What follows is a table of band gap, ionisation energy and electron affinity for 8 films with (110) faces, all of it calculated with r2SCAN+D4 in VASP 6.6.1. Before these calculations, I had relaxed the crystal structures with r2SCAN.

| crystal | crystal structure | film | band gap (eV) | ionisation energy (eV) | electron affinity (eV) |
|---|---|---|---|---|---|
| Ca2AuN(110) | Cmcm | 3.4 Å | 0.751 | 2.66 | 1.911 |
| LaSO(110) | Cmce | 10.7 Å | 2.213 | 3.81 | 1.599 |
| MgO(110) | rock salt | 6.0 Å | 2.574 | 4.91 | 2.335 |
| RbBr(110) | rock salt | 9.9 Å | 4.478 | 5.72 | 1.243 |
| KCl(110) | CsCl type | 7.9 Å | 5.008 | 5.81 | 0.797 |
| ZnS(110) | zinc blende | 11.4 Å | 2.932 | 6.32 | 3.388 |
| Li2SiO3(110) | Cmc2_1 | 4.6 Å | 4.718 | 6.80 | 2.083 |
| SiO2(110) | I-42d | 10.6 Å | 4.368 | 8.45 | 4.081 |

The ionisation energy and the band gap largely move in step: the higher the one, the larger the other, as a rule. The tendency does not hold for SiO2(110) compared with KCl(110). Although the ionisation energy of SiO2(110) is higher (8.45 eV against 5.81 eV), its band gap, 4.368 eV, is smaller than the 5.008 eV of KCl(110). A further case is ZnS(110) compared with RbBr(110). Here ZnS(110) has the higher ionisation energy (6.32 eV, against 5.72 eV for RbBr(110)), and still its band gap of 2.932 eV is smaller than the 4.478 eV I obtained for RbBr(110). Of all the crystals in the table, KCl(110) has the largest band gap, 5.008 eV. The smallest band gap, 0.751 eV, belongs to Ca2AuN(110).